The table below lists the densities of states near the Fermi level of 12 crystals of space group P2/m, which I calculated with r2SCAN in VASP 6.6.1. The crystal structures were relaxed beforehand with PBE. The mean atomic mass in the table is not a calculated result. It follows directly from the chemical formula.

```
crystal	mean atomic mass (u)	DOS within 0.2 eV of the Fermi level (states/eV per atom)
CrCuWS4	61.09	0.28
CrAgWS4	67.42	0.29
LaAlAu3Si	130.81	0.35
ZnGaHgBi2	150.73	0.42
Ni4Hg3Sn3	119.27	0.47
Fe2CoNi	57.33	0.71
TaRe2Mo	162.33	0.72
TaW	182.39	0.75
NbVW2	127.88	0.78
Fe2CoPt	91.43	0.80
Ni5Pt	81.42	1.16
NiPtRu2	113.98	1.45
```

NiPtRu2 has the highest density of states near the Fermi level in the table, at 1.45 states/eV per atom, and CrCuWS4 the lowest density of states near the Fermi level, at 0.28 states/eV per atom. I see no clear relation between mean atomic mass and density of states near the Fermi level in this table. I split the table into the 3 crystals that contain platinum and the remainder. The mean density of states near the Fermi level is 1.14 states/eV per atom in the first group and 0.53 states/eV per atom in the second.